# Computed density of states near the Fermi level, surface energy, work function and mean nearest-neighbour distance of films with (110) faces

The table below gives the density of states near the Fermi level, surface energy, work function and mean nearest-neighbour distance of 7 films with (110) faces, all calculated with PBE in the unnamed plane-wave code.

\begin{tabular}{lrrrrrr}
\hline
crystal & crystal structure & film & DOS within 0.2 eV of the Fermi level (states/eV per atom) & surface energy (J/m²) & work function (eV) & mean nearest-neighbour distance (Å) \\
\hline
In(110) & I4/mmm & 19.5 Å & 0.5 & 0.4 & 3.953 & 3.3601 \\
ZrOs(110) & CsCl type & 9.3 Å & 0.8 & 2.3 & 4.352 & 2.7687 \\
Mo(110) & bcc & 15.6 Å & 0.8 & 2.9 & 4.529 & 2.6866 \\
Ti2SiGe(110) & P2/m & 9.1 Å & 0.8 & 1.2 & 4.482 & 2.5886 \\
Al2Cu(110) & antifluorite & 8.2 Å & 0.5 & 1.3 & 4.511 & 2.5038 \\
VNi4Mo(110) & C2/m & 7.4 Å & 1.1 & 2.8 & 4.577 & 2.4539 \\
WB(110) & I4\_1/amd & 4.4 Å & 0.4 & 2.4 & 4.655 & 2.0430 \\
\hline
\end{tabular}

Mo(110) has the highest surface energy in the table (2.9 J/m²). The lowest surface energy belongs to In(110) (0.4 J/m²). As a tendency, a higher surface energy goes with a larger work function. An exception is Mo(110): its surface energy is higher than that of WB(110) (2.9 J/m² against 2.4 J/m²), yet its work function is smaller (4.529 eV against 4.655 eV).